# Computed band gap, ionisation energy and electron affinity for films that contain tin

Calculations with HSE06@PBE, carried out in GPAW, provide the band gap, ionisation energy and electron affinity of the 17 films that contain tin listed below. The calculations were performed on structures that had been relaxed beforehand with PBEsol.

| crystal | crystal structure | film | band gap (eV) | ionisation energy (eV) | electron affinity (eV) |
|---|---|---|---|---|---|
| GeSnO4(010) | P2_1/c | 4.9 Å | 2.773 | 8.84 | 6.066 |
| SnS2(110) | I-42d | 6.1 Å | 1.994 | 7.13 | 5.141 |
| Na2CdSnS4(001) | I-42m | 9.9 Å | 1.282 | 6.79 | 5.513 |
| Zr3Sn3Se2S10(110) | – | 8 Å, Se at the surface | 1.675 | 6.61 | 4.937 |
| Sn2S3(010) | Pnma | 3.8 Å | 3.071 | 6.41 | 3.341 |
| SnF2(001) | P4_12_12 | 8.2 Å | 4.551 | 6.40 | 1.845 |
| Cs2SnI4Br2(110) | Imm2 | 6.6 Å | 1.588 | 6.30 | 4.716 |
| ZnSnP2(110) | I-42d | 6.0 Å | 0.677 | 5.62 | 4.940 |
| Sn2TeS(010) | Cm | 4.3 Å | 1.593 | 5.09 | 3.498 |
| GeSnSeS(11-20) | R3m | 8.0 Å | 1.236 | 4.94 | 3.700 |
| Ge4SnTe3Se2(010) | Cm | 6.2 Å | 0.806 | 4.89 | 4.089 |
| Ge2SnTe2Se(010) | Cm | 8.3 Å | 0.973 | 4.85 | 3.881 |
| SiSn(0001) | P6_3/mmc | 13.8 Å, H-capped | 1.041 | 4.81 | 3.767 |
| MgSnS2(001) | – | 10 Å, Sn at the surface | 1.314 | 4.74 | 3.426 |
| BaCaSn2S4(010) | – | 12 Å, Ca at the surface | 2.413 | 4.72 | 2.310 |
| SrSnO2(010) | P2_1/m | 6.6 Å | 3.016 | 4.61 | 1.593 |
| NaSnN(11-20) | P6_3mc | 5.0 Å | 1.373 | 3.38 | 2.007 |

Of the crystals in the table, GeSnO4(010) has the largest electron affinity, at 6.066 eV, and SrSnO2(010) has the smallest, at 1.593 eV. The data indicate that electron affinity and ionisation energy tend to increase together. A larger electron affinity is mostly accompanied by a higher ionisation energy.

The tendency is not followed by SiSn(0001) and SnF2(001). Here SiSn(0001) has the larger electron affinity, 3.767 eV compared with 1.845 eV, while its ionisation energy of 4.81 eV is lower than the value of 6.40 eV for SnF2(001). The comparison of Ge4SnTe3Se2(010) with Sn2S3(010) also runs counter to the tendency, since Ge4SnTe3Se2(010) has a larger electron affinity than Sn2S3(010), 4.089 eV against 3.341 eV, but its ionisation energy of 4.89 eV is lower than the 6.41 eV found for Sn2S3(010).